Band gaps of crystals that contain magnesium

The following table collects calculated band gaps for 12 crystals that contain magnesium. We obtain them with HSE03 in the unnamed plane-wave code. We use crystal structures that PBEsol relaxed beforehand. The calculations do not produce the mean atomic mass. It follows from the formula.

```json
[
  {"crystal": "MgMnMo2N4 (P-3m1)", "mean atomic mass (u)": 40.9, "band gap (eV)": 0.000},
  {"crystal": "MgZnBi4O12 (Pm)", "mean atomic mass (u)": 62.1, "band gap (eV)": 0.785},
  {"crystal": "MgZnHgO3 (P3m1)", "mean atomic mass (u)": 56.4, "band gap (eV)": 0.797},
  {"crystal": "MgCd7O8 (P3m1)", "mean atomic mass (u)": 58.7, "band gap (eV)": 0.893},
  {"crystal": "Mg6As3P (R-3m)", "mean atomic mass (u)": 40.2, "band gap (eV)": 1.162},
  {"crystal": "MgZnCdO3 (P3m1)", "mean atomic mass (u)": 41.7, "band gap (eV)": 1.799},
  {"crystal": "Mg3Zn2CdO6 (P3m1)", "mean atomic mass (u)": 34.3, "band gap (eV)": 2.059},
  {"crystal": "MgO (wurtzite)", "mean atomic mass (u)": 20.2, "band gap (eV)": 4.855},
  {"crystal": "Mg2TiSiO6 (R3)", "mean atomic mass (u)": 22.1, "band gap (eV)": 4.989},
  {"crystal": "Mg2SiSnO6 (R3)", "mean atomic mass (u)": 29.1, "band gap (eV)": 5.084},
  {"crystal": "Ca3MgO4 (P4/mmm)", "mean atomic mass (u)": 26.1, "band gap (eV)": 5.285},
  {"crystal": "MgO (rock salt)", "mean atomic mass (u)": 20.2, "band gap (eV)": 6.253}
]
```

When we move to crystals whose band gap is larger, the mean atomic mass mostly becomes lower. Compare MgCd7O8 with MgMnMo2N4: the band gap is 0.893 eV for MgCd7O8 and 0.000 eV for MgMnMo2N4, while the mean atomic mass is 58.7 u and 40.9 u. So the crystal with the larger band gap here has the higher mean atomic mass. The mean band gap is 1.360 eV among the 4 crystals that contain zinc, compared with 3.565 eV among the others. The band gap ranges from 0.000 eV for MgMnMo2N4 to 6.253 eV for MgO (rock salt).